## Results for crystals that contain barium: formation energy, volume per atom, minimum optical phonon frequency and maximum zone-centre phonon frequency without LO shift

For 15 crystals that contain barium, formation energy, volume per atom, minimum optical phonon frequency and maximum zone-centre phonon frequency without LO shift were calculated with MACE-MPA-0 using MACE. The results are given below.

| crystal | formation energy (eV/atom) | volume per atom (Å³) | min. optical phonon at Γ (cm⁻¹) | max. phonon at Γ, no LO shift (cm⁻¹) |
|---|---|---|---|---|
| BaSrRu2O6 (Imm2) | -1.879 | 13.0 | -31.0 | 568 |
| Ba3HfTi2O9 (P4/mmm) | -3.313 | 13.7 | -276.9 | 724 |
| BaZrTiSnO6 (F-43m) | -2.846 | 13.8 | -149.4 | 773 |
| BaZrCuO4 (I4mm) | -2.370 | 14.0 | -81.7 | 583 |
| Ba2HfTiO6 (P4mm) | -3.376 | 14.2 | 85.2 | 723 |
| Ba2ZrRuO6 (Fm-3m) | -2.658 | 14.3 | 109.2 | 728 |
| BaZrHfSnO6 (R3m) | -3.040 | 15.2 | 50.0 | 763 |
| BaSnPb2O6 (P4/mmm) | -1.327 | 16.0 | -222.2 | 646 |
| Ba2Sc3Au3O8 (R32) | -1.966 | 16.2 | -240.7 | 603 |
| BaLa2ZrO6 (P2_1/c) | -3.296 | 17.5 | -53.1 | 622 |
| BaHfO2 (R3m) | -2.452 | 20.0 | -27.5 | 570 |
| BaTiNi2Sb2 (R3m) | -0.606 | 23.0 | 69.2 | 237 |
| BaZr2PbS6 (P4/mmm) | -1.325 | 25.3 | -92.5 | 392 |
| BaCaGa4 (Pmmm) | -0.471 | 26.3 | 65.1 | 204 |
| BaSrGa2As2 (Pm) | -0.722 | 27.5 | 59.1 | 178 |

On the whole, formation energy decreases as maximum zone-centre phonon frequency without LO shift increases. Entries with a higher maximum zone-centre phonon frequency without LO shift mostly show a lower formation energy. BaZrTiSnO6 and Ba2HfTiO6 deviate from this tendency. BaZrTiSnO6 has the higher maximum zone-centre phonon frequency without LO shift of the two (773 cm⁻¹ against 723 cm⁻¹), yet its formation energy is higher than that of Ba2HfTiO6 (-2.846 eV/atom against -3.376 eV/atom). BaSnPb2O6 and BaHfO2 also run counter to the tendency. Of the two, BaSnPb2O6 has the higher maximum zone-centre phonon frequency without LO shift (646 cm⁻¹ versus 570 cm⁻¹), while its formation energy is higher (-1.327 eV/atom versus -2.452 eV/atom). The largest value of formation energy is found for BaCaGa4, the smallest for Ba2HfTiO6. The two values are -0.471 eV/atom and -3.376 eV/atom.

In the table below, imaginary phonon frequencies are listed as negative values. A structure with such modes is not dynamically stable as given.